**Values of maximum atomic spin moment, gap between filled and empty levels and change in volume per atom for point defects in crystals that contain nickel**

The table below holds the maximum atomic spin moment, gap between filled and empty levels and change in volume per atom of 8 point defects in crystals that contain nickel. All values were calculated with r2SCAN in the unnamed plane-wave code.

```
crystal     crystal structure                      defect  max. spin moment of an atom (μB)  gap between filled and empty levels (eV)  change in volume (%)
Ni2SiO4                spinel   N-doped, cell of 28 atoms                             1.680                                      0.00                  -0.2
MnNiF6                    R-3  Sn-doped, cell of 32 atoms                             2.662                                      1.74                   3.2
TiNiO3                    R-3  Cr-doped, cell of 40 atoms                             2.395                                      0.00                   0.1
BaNiO2                   Cmcm                    12.5% Al                             0.529                                      0.00                   0.3
NiO                 rock salt                     3.7% Au                             1.700                                      0.00                   1.5
BaNi2As2O8                R-3  Ir-doped, cell of 52 atoms                             1.691                                      1.04                   0.5
NiMoO4                   P2/c  Ga-doped, cell of 24 atoms                             1.597                                      0.00                  -0.3
CaNi4O8                  R-3m   S-doped, cell of 26 atoms                             1.689                                      0.10                   1.4
```

A larger change in volume per atom mostly goes with a larger gap between filled and empty levels. A counterexample is NiO with 3.7% Au, whose change in volume per atom of 1.5 % is larger than the 0.5 % of Ir-doped BaNi2As2O8, while its gap between filled and empty levels, 0.00 eV, is smaller than the 1.04 eV found for Ir-doped BaNi2As2O8. Of the crystals listed, Sn-doped MnNiF6 has the largest change in volume per atom, at 3.2 %, and Ga-doped NiMoO4 the smallest change in volume per atom, at -0.3 %.